Crystals that contain gadolinium: Young's modulus and elastic constant C44

I calculated the Young's modulus and elastic constant C44 of 7 crystals that contain gadolinium with PET-OMat-S, using UPET, and the table lists the results.

```
crystal,structure,Young's modulus (GPa),C44 (GPa)
GdY,R-3m,40.90,13.51
GdYSb2,R-3m,76.57,44.45
GdFe2Ge2,I4/mmm,134.38,70.14
GdYBi2,R-3m,65.66,37.91
GdYP2,R-3m,126.38,65.51
GdYAs2,R-3m,109.18,58.19
GdLuTe2,R-3m,54.85,46.77
```

On the whole, the Young's modulus is higher where the elastic constant C44 is higher. GdLuTe2 has a higher elastic constant C44 than GdYSb2 (46.77 GPa against 44.45 GPa), yet its Young's modulus is lower: 54.85 GPa against 76.57 GPa. In the series GdYP2 126.38 GPa, GdYAs2 109.18 GPa, GdYSb2 76.57 GPa, GdYBi2 65.66 GPa a single element is replaced by the next one down its group each time, and each replacement lowers the Young's modulus.